# Change in volume per atom and distance to the site's neighbours across indium-doped crystals

Let's start with the table. It has 10 indium-doped crystals, and the change in volume per atom and distance to the site's neighbours for each come from calculations with PBE in GPAW.

| crystal | crystal structure | defect | change in volume (%) | mean distance to neighbours (Å) |
|---|---|---|---|---|
| SnSe | rock salt | In-doped, cell of 32 atoms | -0.40 | 3.031 |
| Si7Sn | R3m | In-doped, cell of 32 atoms | -0.31 | 2.544 |
| Hg4Te3Se | P-43m | In-doped, cell of 32 atoms | 0.63 | 2.825 |
| Cd2HgSeS2 | P3m1 | In-doped, cell of 24 atoms | 1.02 | 2.615 |
| Zn2Hg2SeS3 | P3m1 | In-doped, cell of 48 atoms | 1.62 | 2.637 |
| ZnCuSe2 | R3m | In-doped, cell of 28 atoms | 2.80 | 2.632 |
| MgZn2CdS4 | R3m | In-doped, cell of 32 atoms | 2.80 | 2.599 |
| Si5GeN8 | Pm | In-doped, cell of 42 atoms | 3.22 | 2.040 |
| SnSiO4 | C222_1 | In-doped, cell of 24 atoms | 6.35 | 2.049 |
| YNbSi2O8 | I-4 | In-doped, cell of 24 atoms | 8.06 | 2.100 |

- There's a tendency here in the other direction. Where the distance to the site's neighbours is larger, the change in volume per atom is usually smaller.
- Not every crystal fits, though. In-doped Zn2Hg2SeS3 has a distance to the site's neighbours of 2.637 Å against 2.544 Å for In-doped Si7Sn, but its change in volume per atom, at 1.62 %, is larger than the -0.31 % of In-doped Si7Sn.
- Likewise for In-doped YNbSi2O8 and In-doped Si5GeN8: In-doped YNbSi2O8 comes with the larger distance to the site's neighbours (2.100 Å versus 2.040 Å), and still the change in volume per atom of In-doped YNbSi2O8 is larger than that of In-doped Si5GeN8, 8.06 % as opposed to 3.22 %.
- For the change in volume per atom, the 4 crystals that contain silicon give a mean of 4.33 %, and all the others a mean of 1.41 %.